Calculated elastic constant C12, band gap and Debye temperature of crystals of space group P3m1 that contain phosphorus

For 8 crystals of space group P3m1 that contain phosphorus we ran PBE calculations in VASP 6.6.1. The table shows the resulting elastic constant C12, band gap and Debye temperature. These results say nothing about whether each crystal can be made. A few of them exist only on paper.

| crystal | C12 (GPa) | band gap (eV) | elastic Debye temperature (K) |
|---|---|---|---|
| Al2InP3 | 46.60 | 1.3 | 417.3 |
| Al2Ga4As3P3 | 44.93 | 0.8 | 386.7 |
| Ga2AsP | 42.15 | 0.7 | 366.9 |
| GaInSbP | 34.77 | 0.0 | 247.0 |
| Ga2InAs2P | 34.34 | 0.0 | 305.2 |
| K2Sn2SbP | 14.37 | 0.2 | 198.7 |
| Al2Ga3InP6 | 44.07 | 1.1 | 419.9 |
| Ga2InSbP2 | 34.63 | 0.0 | 297.0 |

Among these crystals, Al2InP3 has the highest elastic constant C12 (46.60 GPa) and K2Sn2SbP the lowest (14.37 GPa). Crystals with a higher Debye temperature tend to have a higher elastic constant C12 as well, though not in every case. An example that breaks the pattern: Ga2InAs2P (Debye temperature 305.2 K, elastic constant C12 34.34 GPa) and GaInSbP (Debye temperature 247.0 K, elastic constant C12 34.77 GPa). Although the Debye temperature of Ga2InAs2P is higher, its elastic constant C12 is lower.